# Computed density and mean nearest-neighbour distance in crystals that contain lead

Here we consider 11 crystals that contain lead and report their density and mean nearest-neighbour distance, which were calculated at the PET-OMat-S level with UPET. Unlike the other columns, the mean atomic mass is fixed by the formula and needs no calculation.

| crystal | structure | density (g/cm³) | mean atomic mass (u) | mean nearest-neighbour distance (Å) |
|---|---|---|---|---|
| ZrHfPb2O6 | P4/mmm | 8.9 | 78.0 | 2.2521 |
| AlAu2PbO4 | P-6m2 | 10.1 | 86.5 | 2.0788 |
| ZnPb2S3 | Immm | 6.8 | 96.0 | 2.6999 |
| Sn2Pb3S5 | C2/m | 6.5 | 101.9 | 2.9311 |
| HfPbN2 | P4/nmm | 10.5 | 103.4 | 2.1394 |
| SiSnPb | Cm | 6.0 | 118.0 | 2.5811 |
| CaCdPb | P-62m | 6.9 | 119.9 | 3.1414 |
| SnPb5Se2S4 | P1 | 7.2 | 120.1 | 2.9509 |
| CdPbTe2 | R3m | 5.7 | 143.7 | 2.9457 |
| LaSn2Pb | P4/mmm | 8.4 | 145.9 | 3.4343 |
| HgPb2Te3 | Immm | 8.3 | 166.3 | 3.1674 |

In most cases, a crystal with a larger mean nearest-neighbour distance than another also has a higher mean atomic mass. Not every pair follows this pattern. Although ZnPb2S3 has a larger mean nearest-neighbour distance than HfPbN2, 2.6999 Å versus 2.1394 Å, its mean atomic mass of 96.0 u is lower than that of HfPbN2, which is 103.4 u. The largest mean nearest-neighbour distance in the table belongs to LaSn2Pb (3.4343 Å), and the smallest to AlAu2PbO4 (2.0788 Å).